For this report, the work function, net spin moment per atom, density of states near the Fermi level and energy above the bulk of 8 sheets that contain cobalt were calculated with rev-vdW-DF2 using VASP, and the results are collected in the following table.

\begin{tabular}{lrrrrr}
\hline
crystal & form & work function (eV) & net moment per atom (μB) & DOS within 0.2 eV of the Fermi level (states/eV per atom) & energy above the bulk (J/m²) \\
\hline
CoH2O2 & 2 layers & 2.25 & 0.600 & 0.88 & 0.5 \\
CoO2 & 2 layers & 7.93 & 0.280 & 0.84 & 0.4 \\
CoI2 & 4 layers & 4.80 & 0.333 & 0.84 & 0.3 \\
CoSnCl6 & 2 layers & 6.53 & 0.375 & 0.82 & 0.2 \\
CoNiI4 & 2 layers & 4.99 & 0.477 & 0.69 & 0.3 \\
CoMoSe2S2 & single layer & 5.12 & 0.154 & 0.59 & 0.4 \\
CoSb2Te4 & 2 layers & 4.22 & 0.153 & 0.49 & 0.4 \\
CoBi2Se4 & 2 layers & 4.80 & 0.143 & 0.35 & 0.3 \\
\hline
\end{tabular}

Crystals with a larger net spin moment per atom tend to have a higher density of states near the Fermi level as well, although this is a general tendency and not a strict rule. When CoNiI4 and CoO2 are compared, the tendency is reversed: CoNiI4 has the larger net spin moment per atom, 0.477 μB against 0.280 μB, yet its density of states near the Fermi level is lower, 0.69 states/eV per atom against 0.84 states/eV per atom. At 0.600 μB, the net spin moment per atom of CoH2O2 is the largest in the table, whereas CoBi2Se4 has the smallest net spin moment per atom, with 0.143 μB.